Table of density and volume per atom for elemental crystals

This table holds calculated density and volume per atom for 10 elemental crystals. I ran the calculations in VASP at the PBEsol level.

```
crystal,density (g/cm³),volume per atom (Å³)
Os (Pm-3m),19.49,16.21
Cu (C2/m),9.29,11.36
Cu (P3_121),9.25,11.41
Mn (P-3m1),8.82,10.34
Sn (I4_1/amd),7.34,26.87
Cu (diamond),5.86,18.00
Br (Pm-3m),4.60,28.85
S (P3_121),2.14,24.85
S (Fddd),2.03,26.17
Cl (I4_1/amd),1.73,33.99
```

- In most pairs of crystals, the one with the larger volume per atom has the lower density.
- I note Os and Mn as one departure from the rule. The volume per atom of Os (16.21 Å³) is larger than that of Mn (10.34 Å³), and still its density, 19.49 g/cm³, is higher than 8.82 g/cm³.
- The mean atomic mass explains the result. For Os it is 190 u, for Mn only 55 u, and this outweighs the larger volume per atom of Os, so Os is the denser of the two.
- Compared with S (P3_121), Sn is also out of line. Its volume per atom is larger (26.87 Å³ against 24.85 Å³), whereas its density is higher (7.34 g/cm³ against 2.14 g/cm³).
- I find Sn to be denser than S (P3_121) despite its larger volume per atom. Its atoms are heavier on average (119 u against 32 u), and that accounts for the difference.
- For the crystals that contain copper, 3 in all, the volume per atom averages 13.59 Å³, while the others average 23.90 Å³.